## Maximum atomic spin moment and gap between filled and empty levels for a set of point defects in crystals that contain barium

Here we collect calculated maximum atomic spin moment and gap between filled and empty levels for 7 point defects in crystals that contain barium. The calculations used HISS and were run in the unnamed code. All structures used here were first relaxed with r2SCAN.

| crystal | crystal structure | defect | max. spin moment of an atom (μB) | gap between filled and empty levels (eV) |
|---|---|---|---|---|
| Ba2LaRuO6 | P-1 | Ir-doped, cell of 40 atoms | 2.0 | 2.14 |
| BaGeB2O6 | R-3 | Ga-doped, cell of 70 atoms | 0.1 | 0.25 |
| BaY2O4 | spinel | Ba vacancy, cell of 27 atoms | 0.5 | 1.71 |
| Ba2ZrO4 | I4/mmm | Sc-doped, cell of 35 atoms | 0.4 | 0.95 |
| Ba3MgTaNbO9 | P3m1 | Nb interstitial, cell of 31 atoms | 1.4 | 1.53 |
| Ba4Zr3O10 | I4/mmm | Na-doped, cell of 34 atoms | 0.2 | 0.00 |
| Ba3ZnN2O | P4/mmm | Si-doped, cell of 28 atoms | 0.2 | 0.00 |

Crystals with a larger gap between filled and empty levels mostly have a larger maximum atomic spin moment as well, though this is a tendency and not a strict rule. The trend does not hold for Ga-doped BaGeB2O6 and Na-doped Ba4Zr3O10. The gap between filled and empty levels is 0.25 eV for Ga-doped BaGeB2O6 and 0.00 eV for Na-doped Ba4Zr3O10, while the maximum atomic spin moment is 0.1 μB and 0.2 μB respectively, so the maximum atomic spin moment of Ga-doped BaGeB2O6 is smaller.